Effective hole mass and formation energy across crystals of four elements

The table covers 16 crystals of four elements. Each row gives the effective hole mass and formation energy as calculated with r2SCAN in VASP.

```
crystal       structure  hole mass (mₑ)  formation energy (eV/atom)
ScAlCd4O7      P6_3/mmc           4.353                      −2.035
TiSiSn2O8          P3m1           3.055                      −2.228
Sc2TaNbO8            P1           2.538                      −3.423
HfW2SnO10            Pm           2.109                      −2.387
Rb2LiLuCl6         R-3m           1.694                      −2.387
AlCuSeS             P-4           0.732                      −0.865
Cs4Cd3PbBr12      Im-3m           0.554                      −1.589
YScInN3              Cm           0.483                      −1.351
MgZn2CdS4          Amm2           0.479                      −1.085
MgAg2SnS4         I-42m           0.470                      −0.661
Al2Ga2PN3            Pm           0.423                      −0.816
Zn2HgSe2S          Imm2           0.222                      −0.642
AlGa2AsP2          P3m1           0.220                      −0.566
In2CdGeP4         I-42m           0.201                      −0.261
Al2In4As3P3          Cm           0.192                      −0.455
CsSnI2Br         P4/mmm           0.048                      −1.278
```

Sc2TaNbO8 sits at the low end with a formation energy of −3.423 eV/atom, and In2CdGeP4 at the high end with −0.261 eV/atom. The effective hole mass and the formation energy tend to move in opposite directions in this table. Compare MgAg2SnS4 with CsSnI2Br: at 0.470 mₑ against 0.048 mₑ, the effective hole mass of MgAg2SnS4 is larger, while its formation energy of −0.661 eV/atom is higher than the −1.278 eV/atom of CsSnI2Br.

Calculations of this kind do not show whether all of these crystals can be made, and some of them exist only on paper.